For 7 crystals of space group Cmc2_1, the band gaps given here were calculated with r2SCAN, using GPAW 26.7.0. The crystal structures had been relaxed with rev-vdW-DF2 before these calculations were performed. The mean atomic mass in the table is not a result of the calculations but follows directly from the chemical formula.

| crystal | mean atomic mass (u) | band gap (eV) |
|---|---|---|
| GePbO2 | 78 | 1.875 |
| GeSnO2 | 56 | 1.806 |
| GeSnS2 | 64 | 0.967 |
| AsP | 53 | 0.249 |
| GeSnTe4 | 117 | 0.000 |
| SbAs | 98 | 0.000 |
| GaCuO2 | 41 | 0.000 |

The band gap does not appear to follow the mean atomic mass in any systematic way for the crystals listed here. Of the crystals listed, 4 contain germanium. Their band gap averages 1.162 eV, while the remaining crystals average 0.083 eV.